## Properties of crystals of the CsCl type that contain copper: volume per atom, density of states near the Fermi level and Fermi velocity

The following entries cover 7 crystals of the CsCl type that contain copper. Their volume per atom, density of states near the Fermi level and Fermi velocity are calculated values, obtained with PBE in Quantum ESPRESSO 7.5. The column of mean atomic mass is fixed by the formula of each crystal and is not a computed result.

| crystal | mean atomic mass (u) | volume per atom (Å³) | DOS within 0.2 eV of the Fermi level (states/eV per atom) | mean Fermi velocity (×10⁵ m/s) |
|---|---|---|---|---|
| LiCu | 35.24 | 12.8 | 0.3 | 8.106 |
| CuSn | 91.13 | 19.1 | 0.4 | 12.142 |
| InCu | 89.18 | 17.7 | 0.4 | 10.856 |
| YCu | 76.23 | 21.0 | 0.6 | 5.738 |
| ScCu | 54.25 | 17.2 | 0.7 | 4.823 |
| ZrCu | 77.39 | 17.5 | 1.4 | 2.917 |
| TiCu | 55.71 | 14.5 | 1.9 | 1.927 |

As a rule, though not without exceptions, the crystals whose volume per atom is larger also have the higher mean atomic mass. One exception is YCu: its volume per atom of 21.0 Å³ is larger than the 17.7 Å³ of InCu, but its mean atomic mass, 76.23 u, is lower than that of InCu, 89.18 u. The volumes per atom of ScCu and ZrCu, 17.2 Å³ and 17.5 Å³, are nearly equal, whereas their mean atomic masses, 54.25 u and 77.39 u, are distinctly apart. Densities from PBE are usually slightly too low, as the volumes it gives are a little larger than measured.